# Table of ionisation energy, electron affinity and band gap for single layers

The table below gives the ionisation energy, electron affinity and band gap of 14 single layers. I calculated all values with HSE06 in VASP 6.6.1. The crystal structures were relaxed beforehand with a different method, r2SCAN.

```
crystal       ionisation energy (eV)  electron affinity (eV)  band gap (eV)
GeSnSe4                          6.3                   5.444          0.898
Pt2SnSe4S2                       6.6                   4.123          2.453
Bi2Sb4Te6Se3                     5.5                   4.512          1.006
HfSn3S8                          7.3                   5.572          1.689
Pt2SnS6                          6.8                   4.408          2.391
B2PN                             6.1                   3.336          2.811
Bi2Sb4Se9                        5.9                   4.913          1.009
BSb                              4.8                   4.150          0.605
PbSb2Te4                         5.4                   4.305          1.128
ThTe3                            6.0                   4.569          1.430
Pt2SnSe6                         6.0                   4.265          1.770
MgI2                             7.1                   2.504          4.631
HfTiSe4                          5.8                   5.087          0.687
MnBi2Te4                         5.3                   3.961          1.345
```

The band gap ranges from 0.605 eV for BSb to 4.631 eV for MgI2. Crystals with a higher ionisation energy mostly have a larger band gap as well.

The tendency does not hold for GeSnSe4 and MnBi2Te4. The ionisation energy is 6.3 eV for GeSnSe4 and 5.3 eV for MnBi2Te4, so it is higher for GeSnSe4, whereas the band gap of GeSnSe4 (0.898 eV) is smaller than that of MnBi2Te4 (1.345 eV). The mean band gap is 0.937 eV for the 4 crystals that contain antimony and 2.010 eV for the others.